Results for crystals that contain oxygen: effective hole mass and formation energy

Using SIESTA 5.4.2 at the vdW-DF-cx level, the effective hole mass and formation energy were computed for 9 crystals that contain oxygen, and the table below reports them.

```
crystal,structure,hole mass (mₑ),formation energy (eV/atom)
TiO2,I4_1/amd,1.415,-3.3217
Sc4ZnCdO8,F-43m,0.946,-3.1353
La3YI4O4,I4mm,0.699,-3.0969
Li2HfWO6,R3,2.268,-2.7845
Ti2GeO6,C222,2.232,-2.6836
ScInO3,C2/m,2.551,-2.6690
Mg5Zn2O7,Immm,1.610,-2.5422
LiNbSe2O7,Cmcm,1.080,-1.5341
ZnGeO2,P4/nmm,0.934,-1.1677
```

Among all entries, ScInO3 shows the largest effective hole mass and La3YI4O4 the smallest effective hole mass, with values of 2.551 mₑ and 0.699 mₑ respectively. In this table, effective hole mass and formation energy show no clear relation to each other. The comparison of Sc4ZnCdO8 with ZnGeO2 shows that nearly equal effective hole mass (0.946 mₑ against 0.934 mₑ) can come with a clearly different formation energy (-3.1353 eV/atom against -1.1677 eV/atom).